## Band gap, electron affinity and ionisation energy for a set of films with (001) faces that contain oxygen

For 12 films with (001) faces that contain oxygen, we calculated the band gap, electron affinity and ionisation energy with SCAN in VASP, and the results are collected in the table below. Structural relaxation had been carried out beforehand with r2SCAN.

```
crystal        crystal structure    film  band gap (eV)  electron affinity (eV)  ionisation energy (eV)
BaO(001)               rock salt   5.5 Å          2.235                     0.8                     3.1
ZrTiO4(001)                 P2_1  15.3 Å          2.841                     1.2                     4.1
BaTeO3(001)               P2_1/m  20.3 Å          3.028                     2.3                     5.3
YNbO4(001)                  P2/c  10.5 Å          3.875                     3.6                     7.5
TaAlO4(001)                 P2/c   4.9 Å          3.119                     4.0                     7.1
Al2Ge2O7(001)               C2/c  13.7 Å          4.006                     4.2                     8.2
NaReO4(001)               I4_1/a   8.7 Å          3.863                     4.6                     8.5
AgReO4(001)               I4_1/a   8.5 Å          2.168                     5.2                     7.4
BiVO4(001)                I4_1/a   8.7 Å          2.197                     5.3                     7.5
Ta2O5(001)                  C2/c  13.4 Å          3.203                     5.6                     8.8
GeO2(001)               P4_12_12  14.4 Å          2.681                     5.7                     8.3
NaIO4(001)                I4_1/a   8.8 Å          2.752                     6.0                     8.7
```

The electron affinity ranges from 0.8 eV for BaO(001) to 6.0 eV for NaIO4(001). With few exceptions, the electron affinity is larger where the ionisation energy is higher. One departure from this trend involves Al2Ge2O7(001) and AgReO4(001): although the ionisation energy of Al2Ge2O7(001) is higher (8.2 eV versus 7.4 eV), its electron affinity, 4.2 eV, is smaller than that of AgReO4(001), 5.2 eV.